The table below lists band gap, electron affinity and ionisation energy for 8 films with (100) faces, calculated with PBE0@PBE in GPAW. The structures used were those relaxed previously with PBEsol, a separate method.

| crystal | crystal structure | film | band gap (eV) | electron affinity (eV) | ionisation energy (eV) |
|---|---|---|---|---|---|
| ZrHfO4(100) | Pmmn | 7.1 Å | 6.2 | 1.24 | 7.39 |
| ZrO2(100) | P4_2/nmc | 7.2 Å | 6.1 | 1.35 | 7.42 |
| GeSnO4(100) | P-42_1m | 4.6 Å | 5.0 | 5.17 | 10.20 |
| AlBN2(100) | Pmn2_1 | 9.9 Å | 4.8 | 1.57 | 6.35 |
| GaAlN2(100) | P-4m2 | 11.0 Å | 4.0 | 2.93 | 6.97 |
| GaAl3N4(100) | Pmn2_1 | 4.7 Å | 3.8 | 2.89 | 6.69 |
| MgGeN2(100) | Pna2_1 | 13.7 Å | 3.4 | 2.72 | 6.15 |
| SiGeO4(100) | Pmn2_1 | 4.2 Å | 2.8 | 6.16 | 8.94 |

Of all entries, ZrHfO4(100) has the largest band gap (6.2 eV) and SiGeO4(100) the smallest (2.8 eV). As a tendency, the crystals whose electron affinity is larger show a smaller band gap.

An exception is found in GeSnO4(100) and MgGeN2(100): the electron affinity of GeSnO4(100) is larger (5.17 eV against 2.72 eV), but its band gap of 5.0 eV is larger than the 3.4 eV of MgGeN2(100). For the 3 entries that contain germanium, the mean band gap comes to 3.7 eV. The rest of the table averages 5.0 eV.